### Defect formation energy, outward shift of the neighbours and maximum shift of a host atom of point defects in crystals that contain bromine

For each of 12 point defects in crystals that contain bromine, the following table gives the defect formation energy, outward shift of the neighbours and maximum shift of a host atom as calculated with rev-vdW-DF2 in VASP.

| crystal | crystal structure | defect | defect formation energy (eV) | mean outward shift of neighbours (Å) | max. shift of a host atom (Å) |
|---|---|---|---|---|---|
| Ru2Br3Cl3 | Amm2 | Ru-on-Cl antisite (site 1 of 2), cell of 32 atoms | 4.697 | −0.368 | 0.79 |
| CdPbBr4 | P2/m | Cd vacancy, cell of 23 atoms | 3.798 | 0.144 | 0.20 |
| BiBrO | P4/nmm | Br vacancy, cell of 23 atoms | 3.185 | −0.007 | 0.04 |
| H6C6Br3N | P2_1/m | H vacancy (site 3 of 5), cell of 31 atoms | 2.794 | 0.085 | 0.09 |
| Ge3I4Br2 | P-3m1 | I vacancy (site 2 of 2), cell of 35 atoms | 2.580 | −0.201 | 0.25 |
| CrBrO | Pmmn | Br vacancy, cell of 23 atoms | 2.471 | 0.014 | 0.13 |
| PtPBr | P3m1 | Br-on-Pt antisite, cell of 27 atoms | 0.956 | 0.547 | 0.57 |
| PbBr2 | P6_3mc | Pb vacancy, cell of 23 atoms | 0.715 | 0.023 | 0.33 |
| NiIBr | R3m | I-on-Br antisite, cell of 24 atoms | 0.256 | 0.041 | 0.06 |
| FeBr3 | R-3 | Fe vacancy, cell of 31 atoms | 0.157 | 0.117 | 0.28 |
| SnBr2 | Pnma | Sn vacancy, cell of 23 atoms | −0.253 | 0.003 | 1.03 |
| RuBr3 | P6_3/mcm | Ru vacancy, +1.2% biaxial strain in the (0001) plane, cell of 23 atoms | −0.932 | −0.073 | 0.27 |

Among these crystals, the Br-on-Pt antisite in PtPBr has the largest outward shift of the neighbours, 0.547 Å, and the Ru-on-Cl antisite in Ru2Br3Cl3 the smallest outward shift of the neighbours, −0.368 Å. Here the outward shift of the neighbours and the maximum shift of a host atom appear to be largely unrelated.

In these calculations the defects carry no charge, and the energies are referenced to the pure elements, with which atoms are exchanged.